## Table of density, band gap, volume per atom and formation energy for crystals of space group Amm2 that contain oxygen

This exercise uses 10 crystals of space group Amm2 that contain oxygen. Their density, band gap, volume per atom and formation energy come from calculations with revPBE in SIESTA 5.4.2. Keep in mind that revPBE usually gives band gaps smaller than the measured values. Keep in mind that calculations of this kind cannot tell us whether every crystal here can be made. Some are known only on paper.

| crystal | density (g/cm³) | band gap (eV) | volume per atom (Å³) | formation energy (eV/atom) |
|---|---|---|---|---|
| La2YScO6 | 5.41 | 3.40 | 15.574 | -3.3994 |
| TaVIn2O8 | 5.40 | 2.95 | 15.105 | -2.1185 |
| BaCaZr2O6 | 5.07 | 3.35 | 14.931 | -3.2138 |
| La2YAlO6 | 5.50 | 2.82 | 14.781 | -3.2218 |
| Ba2ZrTiO6 | 5.74 | 2.78 | 14.739 | -3.1881 |
| Ba2TiSnO6 | 6.10 | 1.47 | 14.619 | -2.5759 |
| BaCaHf2O6 | 7.17 | 3.75 | 14.606 | -3.2693 |
| BaCaNb2O6 | 5.53 | 0.00 | 13.790 | -2.7532 |
| KNbO3 | 4.34 | 2.21 | 13.774 | -2.4503 |
| CaMgTi4O8 | 4.26 | 0.00 | 10.699 | -2.8089 |

There is a trend. A larger band gap tends to go with a larger volume per atom. BaCaHf2O6 has a larger band gap than TaVIn2O8 (3.75 eV against 2.95 eV). Yet its volume per atom is smaller: 14.606 Å³ against 15.105 Å³. Split the table in two. The 3 crystals that contain titanium have a mean band gap of 1.42 eV. The rest have 2.64 eV.